Table of band gap, effective electron mass and effective hole mass for crystals of four elements

Each of the 14 crystals of four elements in this table comes with its band gap, effective electron mass and effective hole mass, as calculated with PBE in the unnamed plane-wave code.

```
crystal	structure	band gap (eV)	electron mass (mₑ)	hole mass (mₑ)
HfSnPb2O6	P4mm	2.46	0.36	0.727
Mg2ZnCdS4	Cm	2.24	0.21	0.571
Si3Ge2SnN8	Cm	1.73	0.33	0.766
BaSrAg4O4	C2	1.59	1.00	0.759
Mg2ZnCdO4	R3m	1.40	0.24	1.154
Mg2ZnCdTe4	Pm	1.40	0.13	0.315
Mg2ZnCdTe4	P1	1.34	0.12	0.321
Sc4Al3InN8	C2/m	1.07	0.48	0.464
ZnCdGe2O4	Cm	1.06	0.97	0.960
Ba2Al4AsP3	P2_1	1.03	0.51	0.638
AlGa2In3P6	Cm	0.84	0.10	0.217
AlGaIn3P5	Pm	0.75	0.09	0.188
Cs2RbGe3I9	P-3m1	0.62	0.11	0.065
Zn4Cd3HgSe8	R3m	0.37	0.05	0.123
```

No crystal in the table exceeds the band gap of HfSnPb2O6, at 2.46 eV, and none falls below that of Zn4Cd3HgSe8, at 0.37 eV. A larger effective hole mass mostly comes with a larger band gap.

The trend does not hold for ZnCdGe2O4 and Mg2ZnCdS4. With 0.960 mₑ against 0.571 mₑ, ZnCdGe2O4 is the one whose effective hole mass is larger, but its band gap is smaller (1.06 eV against 2.24 eV). The same thing happens with Mg2ZnCdO4 and HfSnPb2O6. With 1.154 mₑ, Mg2ZnCdO4 has the larger effective hole mass of the two (HfSnPb2O6 has 0.727 mₑ), and still its band gap is smaller, at 1.40 eV against 2.46 eV for HfSnPb2O6. Split the table in two. The 3 crystals that contain phosphorus average 0.87 eV in band gap, the others 1.39 eV.